**Calculated volume per atom, phonon-limited resistivity at 300 K, Drude plasma energy and density of states near the Fermi level of crystals that contain copper**

For 9 crystals that contain copper, I calculated the volume per atom, phonon-limited resistivity at 300 K, Drude plasma energy and density of states near the Fermi level with r2SCAN in the unnamed code. The results are in the table below.

| crystal | volume per atom (Å³) | resistivity from phonons at 300 K (μΩ cm) | Drude plasma energy (eV) | DOS within 0.2 eV of the Fermi level (states/eV per atom) |
|---|---|---|---|---|
| BaNiCu2 (R3m) | 20.51 | 13 | 4.720 | 0.5 |
| BaGa3Cu (I4mm) | 21.29 | 24 | 5.524 | 0.4 |
| InCuSn (half-Heusler) | 21.35 | 8 | 7.646 | 0.3 |
| MgCuSn (half-Heusler) | 19.66 | 6 | 7.105 | 0.3 |
| Al3Cu (I4/mmm) | 14.72 | 4 | 10.593 | 0.3 |
| Al4CuIr (I422) | 15.00 | 19 | 5.770 | 0.3 |
| Cu2Pt (Cmcm) | 12.90 | 3 | 5.663 | 0.3 |
| AlCu (WC type) | 13.27 | 7 | 6.079 | 0.2 |
| Al2NiCu (P4/mmm) | 12.27 | 6 | 6.651 | 0.2 |

- The highest phonon-limited resistivity at 300 K belongs to BaGa3Cu (24 μΩ cm), and the lowest phonon-limited resistivity at 300 K to Cu2Pt (3 μΩ cm).
- There is a general tendency for the volume per atom to be larger where the phonon-limited resistivity at 300 K is higher.
- An exception can be seen in Al4CuIr, whose phonon-limited resistivity at 300 K (19 μΩ cm) is higher than that of InCuSn (8 μΩ cm), while its volume per atom (15.00 Å³) is smaller than that of InCuSn (21.35 Å³).